Point defects in crystals that contain tin: distance to the site's neighbours and change in volume per atom

Using SevenNet-0 in SevenNet, I worked out the distance to the site's neighbours and change in volume per atom for 8 point defects in crystals that contain tin, and these calculated values make up the table below.

```
crystal    crystal structure                                             defect  mean distance to neighbours (Å)  change in volume (%)
Pt2Sn3              P6_3/mmc                                           5.56% Bi                             3.04                 0.820
Cu5AgSn2                Pmm2                                             25% Cd                             2.83                -0.532
SiGeSn2                 Pmm2  6.25% As, +0.5% biaxial strain in the (001) plane                             2.63                -0.766
SiGe2Sn                P-4m2                         As-doped, cell of 32 atoms                             2.58                 0.276
Si3GeSn2                Imm2                         Co-doped, cell of 30 atoms                             2.45                -0.788
Si2GeSn                P-4m2                         As-doped, cell of 32 atoms                             2.43                -1.307
Zn2SiSnO6                 R3                         Ga-doped, cell of 40 atoms                             2.07                -0.660
Si3SnC4                P-43m                         Ga-doped, cell of 32 atoms                             2.05                 1.402
```

For these crystals, the distance to the site's neighbours and the change in volume per atom seem to vary independently of each other. If the table is split into the 4 crystals that contain germanium and the remainder, the mean change in volume per atom is -0.646 % for the first group and 0.257 % for the second.